The table lists maximum atomic spin moment and density of states near the Fermi level for 8 sheets that contain sulfur, calculated with PBEsol in VASP.

| crystal | max. spin moment of an atom (μB) | DOS within 0.2 eV of the Fermi level (states/eV per atom) |
|---|---|---|
| V2Te3S | 0.713 | 0.674 |
| HfTiMoS6 | 0.577 | 0.576 |
| ZrVS4 | 0.874 | 0.535 |
| ZrTiVS6 | 0.550 | 0.497 |
| ReW2MoSeS7 | 0.423 | 0.460 |
| Hf2TiMoS8 | 0.440 | 0.452 |
| Hf2MoSnS8 | 0.358 | 0.405 |
| VW2Se3S3 | 0.375 | 0.402 |

Maximum atomic spin moment ranges from 0.358 μB for Hf2MoSnS8 to 0.874 μB for ZrVS4. Crystals with a larger maximum atomic spin moment mostly have a higher density of states near the Fermi level as well. ZrVS4 does not fit this trend. Its maximum atomic spin moment is larger than that of V2Te3S (0.874 μB against 0.713 μB), yet its density of states near the Fermi level is lower (0.535 states/eV per atom against 0.674 states/eV per atom). Mean maximum atomic spin moment: 0.628 μB for the 4 crystals that contain vanadium, 0.450 μB for the rest.